**Calculated mean nearest-neighbour distance, minimum direct gap and ionisation energy of sheets that contain tellurium**

We begin with a table of 12 sheets that contain tellurium. It shows the mean nearest-neighbour distance, minimum direct gap and ionisation energy of each crystal, calculated in Quantum ESPRESSO 7.5 with LDA.

\begin{tabular}{lrrrr}
\hline
crystal & form & mean nearest-neighbour distance (Å) & minimum direct gap (eV) & ionisation energy (eV) \\
\hline
WTe2 & single layer & 2.725 & 1.210 & 4.912 \\
PtTe2 & single layer & 2.659 & 1.084 & 4.940 \\
Pb2TeSe & single layer & 2.920 & 0.741 & 4.513 \\
Ge2TeSe & single layer & 2.612 & 0.495 & 4.306 \\
Bi2Te3 & 2 layers & 3.066 & 0.526 & 5.188 \\
GeTe & single layer & 2.694 & 0.794 & 4.256 \\
SnTe & single layer & 2.881 & 0.493 & 4.098 \\
MoTeS & 2 layers & 2.498 & 1.360 & 6.050 \\
Sc2Te3 & single layer & 2.823 & 0.878 & 5.283 \\
GaGeTe & 2 layers & 2.483 & 0.658 & 4.810 \\
MoTe2 & 3 layers & 2.700 & 1.127 & 4.899 \\
Y2TeSe2 & single layer & 2.840 & 1.456 & 5.942 \\
\hline
\end{tabular}

Broadly speaking, the minimum direct gap increases with the ionisation energy in this set, so that a higher ionisation energy generally means a larger minimum direct gap. The trend does not hold for Bi2Te3 and GeTe. Although the ionisation energy of Bi2Te3 is higher (5.188 eV compared with 4.256 eV), its minimum direct gap of 0.526 eV is smaller than the 0.794 eV of GeTe.

A further exception concerns Sc2Te3 and WTe2: Sc2Te3 has the higher ionisation energy (5.283 eV against 4.912 eV), yet its minimum direct gap is smaller than that of WTe2 (0.878 eV against 1.210 eV). Of the crystals in the table, Y2TeSe2 has the largest minimum direct gap, 1.456 eV, and SnTe has the smallest, 0.493 eV.